Using VASP at the G0W0@PBE level, we have calculated the band gaps of 11 crystals that contain chlorine. The results are collected in the table below. Structural relaxation was carried out beforehand at the PBE level. The mean atomic mass listed in the table is obtained from the composition alone and not from the calculations.

| crystal | mean atomic mass (u) | band gap (eV) |
|---|---|---|
| RbClO3 (R3m) | 33.78 | 8.470 |
| Li4BrCl3 (Pm-3m) | 26.75 | 8.261 |
| BaCl2 (fluorite) | 69.41 | 7.712 |
| K2NaCl3 (I4/mmm) | 34.59 | 7.701 |
| RbCl (P6_3/mmc) | 60.46 | 7.516 |
| Cs2LiInCl6 (Fm-3m) | 60.03 | 5.110 |
| ScAlBr2Cl4 (P-1) | 46.69 | 4.428 |
| Rb2SnBr3Cl3 (Fmm2) | 70.63 | 3.973 |
| LiAgBrCl (P3m1) | 57.54 | 3.922 |
| Na3ClO (Pm-3m) | 24.08 | 3.666 |
| AlCl3 (ReO3 type) | 33.33 | 2.704 |

The band gap is largest for RbClO3, at 8.470 eV, and smallest for AlCl3, at 2.704 eV. The band gap and the mean atomic mass do not appear to be related in any systematic way here. For BaCl2 and K2NaCl3, the band gap differs only slightly (7.712 eV versus 7.701 eV), while the mean atomic mass differs clearly (69.41 u versus 34.59 u).